Using WC as implemented in SIESTA, we obtain the electron affinity, minimum direct gap and ionisation energy of 12 films that contain gallium, shown in the table. We use crystal structures that were previously relaxed with PBEsol.

<table>
<tr><th>crystal</th><th>crystal structure</th><th>film</th><th>electron affinity (eV)</th><th>minimum direct gap (eV)</th><th>ionisation energy (eV)</th></tr>
<tr><td>AlGa4AsP4(11-20)</td><td>R3m</td><td>3.9 Å</td><td>3.68</td><td>2.04</td><td>5.52</td></tr>
<tr><td>GaAgAsBr(010)</td><td>Cc</td><td>4.2 Å</td><td>3.38</td><td>2.23</td><td>5.61</td></tr>
<tr><td>AlGa2P2N(11-20)</td><td>P3m1</td><td>7.3 Å</td><td>4.04</td><td>1.41</td><td>5.44</td></tr>
<tr><td>GaAlAs2(11-20)</td><td>P3m1</td><td>8.0 Å</td><td>3.83</td><td>1.69</td><td>5.29</td></tr>
<tr><td>VGaC2(11-20)</td><td>P6_3mc</td><td>8.2 Å</td><td>3.92</td><td>0.48</td><td>4.30</td></tr>
<tr><td>Ga5As4P(11-20)</td><td>R3m</td><td>6.0 Å</td><td>4.79</td><td>0.50</td><td>5.01</td></tr>
<tr><td>AlGaPN(11-20)</td><td>P3m1</td><td>3.5 Å</td><td>3.05</td><td>2.46</td><td>5.51</td></tr>
<tr><td>GaAs(11-20)</td><td>wurtzite</td><td>4.0 Å</td><td>3.66</td><td>1.81</td><td>5.47</td></tr>
<tr><td>GaIn4As5(11-20)</td><td>R3m</td><td>6.4 Å</td><td>4.52</td><td>0.69</td><td>4.92</td></tr>
<tr><td>Ga5SbAs4(11-20)</td><td>R3m</td><td>8.1 Å</td><td>3.90</td><td>1.24</td><td>4.81</td></tr>
<tr><td>GaN(110)</td><td>zinc blende</td><td>8.1 Å</td><td>4.11</td><td>1.73</td><td>5.71</td></tr>
<tr><td>Ga2Se3(010)</td><td>–</td><td>12 Å, Se at the surface</td><td>3.94</td><td>1.41</td><td>5.24</td></tr>
</table>

The minimum direct gap ranges from 0.48 eV for VGaC2(11-20) to 2.46 eV for AlGaPN(11-20). The ionisation energy mostly increases along with the minimum direct gap: a larger minimum direct gap usually comes with a higher ionisation energy. Compared with GaN(110), AlGaPN(11-20) has a larger minimum direct gap (2.46 eV against 1.73 eV) but a lower ionisation energy (5.51 eV against 5.71 eV), contrary to the trend. The mean minimum direct gap is 1.90 eV among the 4 crystals that contain aluminium and 1.26 eV among the others.